# Calculated shear modulus and mean nearest-neighbour distance for crystals of space group Pm

The table lists shear modulus and mean nearest-neighbour distance for 10 crystals of space group Pm, calculated with PET-MAD-S 1.6 in UPET 0.3.1. The mean atomic mass is not a result of the calculations, but follows directly from the chemical formula.

```
crystal	shear modulus (GPa)	mean atomic mass (u)	mean nearest-neighbour distance (Å)
Cs3KAg2BiSb	7.0	123.0	3.27
Sn2Pb2TeSeS2	11.1	115.3	2.81
MgZnCd6Hg2Te10	12.4	122.1	2.79
Al5InSb5As	26.3	77.8	2.62
Al7Ga2InSb6As4	30.8	73.7	2.57
Ga10Sb7As2P	33.0	86.5	2.54
Zr2Ta3NbSn2	49.9	132.0	2.74
AlGa3In4AsN7	68.1	54.3	2.02
NbW2CN2	138.5	83.4	2.04
Si8GeSnC10	159.4	26.8	1.90
```

- In most pairs of crystals, the one with the larger mean nearest-neighbour distance has the lower shear modulus.
- The tendency does not hold for Zr2Ta3NbSn2 and Al7Ga2InSb6As4. Although the mean nearest-neighbour distance of Zr2Ta3NbSn2 is larger (2.74 Å compared with 2.57 Å), its shear modulus of 49.9 GPa is higher than the 30.8 GPa of Al7Ga2InSb6As4.
- With mean nearest-neighbour distances of 2.02 Å and 2.04 Å, AlGa3In4AsN7 and NbW2CN2 are almost alike in this respect, but the shear modulus is 68.1 GPa for AlGa3In4AsN7 and 138.5 GPa for NbW2CN2.
- Of all the entries, Si8GeSnC10 reaches the highest shear modulus and Cs3KAg2BiSb the lowest, with 159.4 GPa and 7.0 GPa respectively.
- The mean shear modulus is 24.3 GPa for the 4 crystals that contain antimony and 73.2 GPa for all other entries.

Whether every crystal considered here can be made is not something these calculations can establish, and some exist only on paper.